Computed formation energy, density of states near the Fermi level, density and mean nearest-neighbour distance for a set of crystals of space group Cmmm

For 7 crystals of space group Cmmm, the formation energy, density of states near the Fermi level, density and mean nearest-neighbour distance were calculated with PBE, using Quantum ESPRESSO 7.5. The results are given in the table below.

| crystal | formation energy (eV/atom) | DOS within 0.2 eV of the Fermi level (states/eV per atom) | density (g/cm³) | mean nearest-neighbour distance (Å) |
|---|---|---|---|---|
| NbW5 | -0.0313 | 0.4 | 17.08 | 2.75 |
| AgW | 0.6638 | 0.7 | 14.39 | 2.70 |
| Zr3HfN4 | -1.7574 | 0.3 | 8.77 | 2.27 |
| Nb4CN3 | -0.9192 | 0.4 | 8.05 | 2.19 |
| NbWO4 | -2.1556 | 0.5 | 8.10 | 2.01 |
| VMnO4 | -2.0359 | 0.4 | 4.82 | 1.91 |
| CuBiH4 | 0.4970 | 0.2 | 6.65 | 1.78 |

The mean nearest-neighbour distance and the density mostly move in the same direction. A crystal with a larger mean nearest-neighbour distance usually also has a higher density. Compare Nb4CN3 and NbWO4: the mean nearest-neighbour distance is larger for Nb4CN3 (2.19 Å as opposed to 2.01 Å), yet the density of Nb4CN3 is lower, at 8.05 g/cm³ against 8.10 g/cm³.

PBE usually gives volumes slightly larger than measured, and so densities slightly too low.